### Notes on crystals of space group R-3c: formation energy, maximum atomic spin moment and volume per atom

The table lists 7 crystals of space group R-3c with their formation energy, maximum atomic spin moment and volume per atom. All values were calculated with PBE+U in VASP 6.6.1.

| crystal | formation energy (eV/atom) | max. spin moment of an atom (μB) | volume per atom (Å³) |
|---|---|---|---|
| Ca3Mn2O6 | -2.75 | 4.5 | 12.1 |
| Ba3LaFeO6 | -2.90 | 4.2 | 17.2 |
| CoCO3 | -1.68 | 2.7 | 9.6 |
| Ca3VPtO6 | -2.50 | 2.6 | 12.7 |
| Mg3NiRhO6 | -1.97 | 1.8 | 11.3 |
| Ba3LaNiO6 | -2.72 | 1.6 | 17.0 |
| Mg3TlNiO6 | -1.83 | 1.4 | 11.3 |

At the top of the range lies CoCO3, with a formation energy of -1.68 eV/atom. At the bottom lies Ba3LaFeO6, with -2.90 eV/atom. The volume per atom and the formation energy tend to move in opposite directions. Where the volume per atom is larger, the formation energy is mostly lower. Not every pair follows this. Ca3VPtO6 has a volume per atom of 12.7 Å³, and Ca3Mn2O6 one of 12.1 Å³. The formation energy of Ca3VPtO6 is higher, however, at -2.50 eV/atom compared with -2.75 eV/atom. The results say nothing about whether every crystal here can be made. Several may exist only on paper.